The table below lists defect formation energy, maximum gap near the Fermi level and maximum shift of a host atom for 10 hydrogen interstitials in crystals that contain oxygen. All values were calculated at the PBEsol level with VASP 6.6.1.

| crystal | crystal structure | defect | defect formation energy (eV) | max. gap near the Fermi level (eV) | max. shift of a host atom (Å) |
|---|---|---|---|---|---|
| Mg2SiO4 | spinel | H interstitial, cell of 29 atoms | 4.017 | 4.743 | 0.27 |
| Zr3HfO8 | I-42m | H interstitial, cell of 25 atoms | 2.611 | 3.791 | 0.52 |
| MgO | wurtzite | H interstitial, cell of 37 atoms | 2.541 | 3.259 | 0.78 |
| NaHO | Pbcm | H interstitial, cell of 25 atoms | 2.299 | 3.120 | 1.38 |
| GeO2 | P4_12_12 | H interstitial, cell of 25 atoms | 1.228 | 2.992 | 0.43 |
| LiAlO2 | R-3m | H interstitial, cell of 29 atoms | 3.613 | 2.921 | 0.13 |
| KReO4 | I4_1/a | H interstitial, cell of 25 atoms | 0.905 | 2.906 | 0.39 |
| Ta2O5 | Cmmm | H interstitial, cell of 29 atoms | 0.244 | 2.314 | 0.40 |
| PbGeO3 | C2/m | H interstitial, cell of 31 atoms | -0.073 | 1.114 | 0.30 |
| MnGeO3 | R-3 | H interstitial, cell of 41 atoms | 1.853 | 0.294 | 0.52 |

In this table the maximum shift of a host atom is largest for the H interstitial in NaHO and smallest for the H interstitial in LiAlO2, with values of 1.38 Å and 0.13 Å. Sorting the crystals by maximum gap near the Fermi level gives no systematic ordering of the maximum shift of a host atom. Only neutral defects are considered. Atoms are exchanged with the pure elements.